For 9 crystals of space group P-6m2, the density of states near the Fermi level and net spin moment per atom were computed with PW91 in VASP 6.6.1. The table shows them. The geometries come from a prior relaxation with PBE. The mean atomic mass is not an output of the calculations but is fixed by the formula.

| crystal | DOS within 0.2 eV of the Fermi level (states/eV per atom) | mean atomic mass (u) | net moment per atom (μB) |
|---|---|---|---|
| Sc2CrSiN4 | 0.4 | 28.25 | 0.393 |
| Sc2MnSiN4 | 0.3 | 28.62 | 0.531 |
| Sc2CoSiN4 | 0.8 | 29.12 | 0.165 |
| Ca3VAs2C | 0.6 | 47.58 | 0.325 |
| Sc2Ni2Br3N3 | 0.4 | 48.90 | 0.213 |
| Fe2GeP | 0.7 | 53.82 | 0.600 |
| Sc2Ni2I3N3 | 0.3 | 63.00 | 0.133 |
| Fe2SbP | 0.9 | 66.11 | 0.384 |
| Fe2BiP | 1.2 | 87.91 | 0.501 |

In this table the net spin moment per atom and the density of states near the Fermi level show no clear relation. Of the crystals, 3 contain iron. Their mean net spin moment per atom is 0.495 μB, that of the others 0.293 μB. The net spin moment per atom ranges from 0.133 μB for Sc2Ni2I3N3 to 0.600 μB for Fe2GeP.